We calculated lattice parameter a and longitudinal speed of sound for 7 crystals of space group Pmn2_1 with GFN1-xTB, using tblite. The table gives the results.

```
crystal  a (Å)  longitudinal speed of sound (km/s)
In2AsP    4.25                               4.115
In3AsP2   4.24                               4.280
Ge7Sn     4.15                               4.513
GaAlAs2   4.00                               4.734
GaAlP2    3.96                               6.250
Al2AsP    3.93                               6.041
B2PN      2.90                              12.372
```

Crystals with a larger lattice parameter a mostly have a lower longitudinal speed of sound. The trend does not hold for GaAlP2 and Al2AsP. With 3.96 Å against 3.93 Å, the lattice parameter a of GaAlP2 is larger, while its longitudinal speed of sound, 6.250 km/s against 6.041 km/s, is higher. Of the crystals listed, 4 contain arsenic. Their mean longitudinal speed of sound is 4.793 km/s, compared with 7.712 km/s for the others. The highest longitudinal speed of sound is found for B2PN and the lowest longitudinal speed of sound for In2AsP, at 12.372 km/s and 4.115 km/s.